Here we summarize PBE calculations in VASP of the distance to the site's neighbours and change in volume per atom for 10 aluminium-doped crystals.

```
crystal,crystal structure,defect,mean distance to neighbours (Å),change in volume (%)
CaMg7Si4,P-43m,"Al-doped, cell of 24 atoms",2.68,-1.0
W3MoSi8,Pmmm,"Al-doped, cell of 24 atoms",2.65,0.6
ScInCu2,Heusler,"Al-doped, cell of 32 atoms",2.64,-1.2
NiSbS,P2_13,"Al-doped, cell of 24 atoms",2.60,2.9
IrSi,Pnma,"Al-doped, cell of 32 atoms",2.60,-0.2
Si13Ge,R3m,"Al-doped, cell of 42 atoms",2.44,0.6
Mg3ZnO4,Cmmm,"Al-doped, cell of 32 atoms",2.00,1.0
CdGeN2,R3m,"Al-doped, cell of 28 atoms",1.92,-2.4
Ge3N4,P6_3/m,"Al-doped, cell of 28 atoms",1.86,0.3
GaInO3,Cm,"Al-doped, cell of 30 atoms",1.83,-1.0
```

Knowing the distance to the site's neighbours of a crystal here tells you little about its change in volume per atom. The distance to the site's neighbours spans from 1.83 Å for Al-doped GaInO3 to 2.68 Å for Al-doped CaMg7Si4. The 4 crystals that contain silicon have a mean distance to the site's neighbours of 2.59 Å, and the others one of 2.14 Å.